Results for crystals that contain copper: minimum optical phonon frequency, volume per atom and maximum zone-centre phonon frequency without LO shift

The table below lists the minimum optical phonon frequency, volume per atom and maximum zone-centre phonon frequency without LO shift of 9 crystals that contain copper, which I calculated with PBE+D3(BJ) in GPAW 26.7.0. Unlike the other values, the mean atomic mass follows from the chemical formula and not from the calculations.

| crystal | structure | min. optical phonon at Γ (cm⁻¹) | mean atomic mass (u) | volume per atom (Å³) | max. phonon at Γ, no LO shift (cm⁻¹) |
|---|---|---|---|---|---|
| CuSn2 | fluorite | 118 | 100.32 | 21.91 | 135.8 |
| CuBr | P4/nmm | 64 | 71.72 | 21.16 | 172.8 |
| InCuSe2 | P-4m2 | 47 | 84.08 | 24.42 | 208.5 |
| CuCl | wurtzite | 29 | 49.50 | 19.18 | 272.5 |
| GaCuTeSe | P-6m2 | 21 | 84.96 | 24.52 | 275.9 |
| CuSe3 | P4/mmm | 10 | 75.11 | 20.88 | 291.4 |
| Al2Cu | antifluorite | 274 | 39.17 | 15.56 | 293.9 |
| CuSbPCl | P3m1 | 44 | 62.93 | 20.42 | 318.3 |
| GaCuS2 | P4/mmm | 73 | 49.35 | 15.52 | 330.1 |

At one end of the range in volume per atom stands GaCuTeSe with 24.52 Å³, at the other GaCuS2 with 15.52 Å³. Where the mean atomic mass is higher, the volume per atom is mostly larger as well. Not every pair fits. For CuSn2 and InCuSe2 the mean atomic mass is 100.32 u and 84.08 u, the volume per atom 21.91 Å³ and 24.42 Å³, so CuSn2 has the smaller volume per atom in spite of its higher mean atomic mass. If I average the volume per atom over the 3 crystals that contain selenium, I get 23.27 Å³. For the rest the mean is 18.96 Å³.